The table below lists the change in volume per atom and maximum gap near the Fermi level of 8 aluminium-doped crystals, as calculated with PBE in VASP 6.6.1.

```
crystal	crystal structure	defect	change in volume (%)	max. gap near the Fermi level (eV)
MgZnSe2	R-3m	Al-doped, cell of 28 atoms	0.25	0.3
Si5PbC6	P3m1	Al-doped, cell of 36 atoms	0.72	0.6
Ga2AsP	R3m	Al-doped, cell of 28 atoms	0.01	0.8
ZnTe	zinc blende	Al-doped, cell of 32 atoms	1.46	1.0
ZnCd2S3	P3m1	Al-doped, cell of 24 atoms	1.68	1.0
MgZn2O3	P3m1	Al-doped, cell of 36 atoms	-0.18	1.1
MgCdTe2	R3m	Al-doped, cell of 28 atoms	-0.17	1.2
MgZnO2	R-3m	Al-doped, cell of 28 atoms	0.89	2.3
```

The values of maximum gap near the Fermi level are bounded by those of Al-doped MgZnO2 and Al-doped MgZnSe2, at 2.3 eV and 0.3 eV respectively. The data do not show any evident connection between the maximum gap near the Fermi level and the change in volume per atom.